Density of states near the Fermi level and Fermi velocity of crystals of space group I4/mmm

This page collects calculated density of states near the Fermi level and Fermi velocity for 7 crystals of space group I4/mmm. The calculations were carried out in SIESTA 5.4.2 at the PW91 level. Prior to these calculations, the structures were relaxed with PBEsol.

<table>
<tr><th>crystal</th><th>DOS within 0.2 eV of the Fermi level (states/eV per atom)</th><th>mean Fermi velocity (×10⁵ m/s)</th></tr>
<tr><td>CaCu2</td><td>0.435</td><td>5.7</td></tr>
<tr><td>TiSi2</td><td>0.765</td><td>4.4</td></tr>
<tr><td>AuPd3</td><td>1.397</td><td>2.5</td></tr>
<tr><td>Al3Au</td><td>0.343</td><td>12.5</td></tr>
<tr><td>FeNi3</td><td>0.959</td><td>2.5</td></tr>
<tr><td>TaNi3</td><td>0.374</td><td>4.4</td></tr>
<tr><td>AuSb3</td><td>0.593</td><td>9.4</td></tr>
</table>

The highest density of states near the Fermi level in the table is found for AuPd3 (1.397 states/eV per atom), the lowest for Al3Au (0.343 states/eV per atom). A tendency can be seen for the density of states near the Fermi level to be lower in crystals whose Fermi velocity is higher. An exception is found for AuSb3 and TaNi3: the Fermi velocity of AuSb3 is higher (9.4 ×10⁵ m/s against 4.4 ×10⁵ m/s), yet its density of states near the Fermi level is higher (0.593 states/eV per atom against 0.374 states/eV per atom).